Let's start with the table. It has 9 sheets that contain tellurium, and the work function and density of states near the Fermi level for each come from calculations with LDA in Quantum ESPRESSO. One thing to keep in mind: the structures were relaxed beforehand with a different method, PBE+D3(BJ).

```
crystal                              form  work function (eV)  DOS within 0.2 eV of the Fermi level (states/eV per atom)
Tl2GePbTe2        turned 180°, Te over Tl               5.225                                                       0.12
Ti2PTe2                          2 layers               5.183                                                       0.50
ZrTe2                            2 layers               5.132                                                       0.32
TiTe2                parallel, Te over Te               5.059                                                       0.50
HfTe2                            4 layers               5.005                                                       0.29
PtTe                             3 layers               4.777                                                       0.49
MoTe2                        single layer               4.718                                                       0.27
PtTe2       parallel, Te over a deeper Te               4.601                                                       0.30
FeTe                             3 layers               4.538                                                       0.80
```

The work function spans from 4.538 eV for FeTe up to 5.225 eV for Tl2GePbTe2. For work function and density of states near the Fermi level, there's no clear pattern across the table.